Volumes per atom across crystals that contain zinc

Here are volumes per atom for 9 crystals that contain zinc. None of these are measured. They were calculated with PBE in VASP. Mean atomic mass comes from the formula alone. No calculation is needed.

| crystal | structure | mean atomic mass (u) | volume per atom (Å³) |
|---|---|---|---|
| ZnTl | WC type | 135 | 24.48 |
| Zn2CdSe3 | P-4m2 | 80 | 23.43 |
| BaZn | I4/mmm | 101 | 42.50 |
| Zn2Cl | P4/mmm | 55 | 22.41 |
| ZnCd2SeS2 | I4/mmm | 72 | 28.30 |
| Zn2BeS2O | I4/mmm | 37 | 18.65 |
| MgZn2Te3 | P3m1 | 90 | 31.12 |
| Zn4SiN | F-43m | 51 | 14.75 |
| Zn2HO4 | I4/mmm | 28 | 9.01 |

The largest volume per atom in the table belongs to BaZn. The smallest belongs to Zn2HO4. There is a tendency here. A larger volume per atom mostly means a higher mean atomic mass. Compare MgZn2Te3 with ZnTl. MgZn2Te3 has the larger volume per atom: 31.12 Å³ against 24.48 Å³. Its mean atomic mass is lower, though: 90 u against 135 u.